Calculated electron affinity, ionisation energy and minimum direct gap of films that contain oxygen

In the table, calculated values of the electron affinity, ionisation energy and minimum direct gap are given for 9 films that contain oxygen. The calculations were performed with Quantum ESPRESSO 7.5 at the PBEsol level.

```
crystal,crystal structure,film,electron affinity (eV),ionisation energy (eV),minimum direct gap (eV)
LaScO3(100),Pnma,8.7 Å,2.102,5.705,3.653
CaLi2GeO4(100),I-42m,10.3 Å,3.433,7.032,3.599
CdSe2O5(001),C2/c,5.2 Å,3.349,6.656,3.307
GeO2(101),–,"7 Å, O at the surface",5.059,7.324,2.265
SiO2(010),Cc,8.7 Å,4.839,6.609,1.770
MgZn2O3(010),Imm2,19.4 Å,4.700,6.212,1.551
Ba2PbO4(001),I4/mmm,19.9 Å,2.690,4.053,1.524
InAgGe2O6(11-20),R-3,10.4 Å,5.682,6.909,1.285
LiBiO3(11-20),R-3c,8.1 Å,6.904,7.154,0.249
```

The extremes of the ionisation energy are given by GeO2(101) with 7.324 eV at the upper end and by Ba2PbO4(001) with 4.053 eV at the lower end. A tendency is observed for the ionisation energy to be higher where the electron affinity is larger. Not every pair fits. For SiO2(010) the electron affinity is 4.839 eV and the ionisation energy is 6.609 eV. For CaLi2GeO4(100) they are 3.433 eV and 7.032 eV. The ionisation energy of SiO2(010) is lower, although its electron affinity is larger. A mean ionisation energy of 7.088 eV is obtained for the 3 crystals that contain germanium, compared with 6.065 eV for the rest.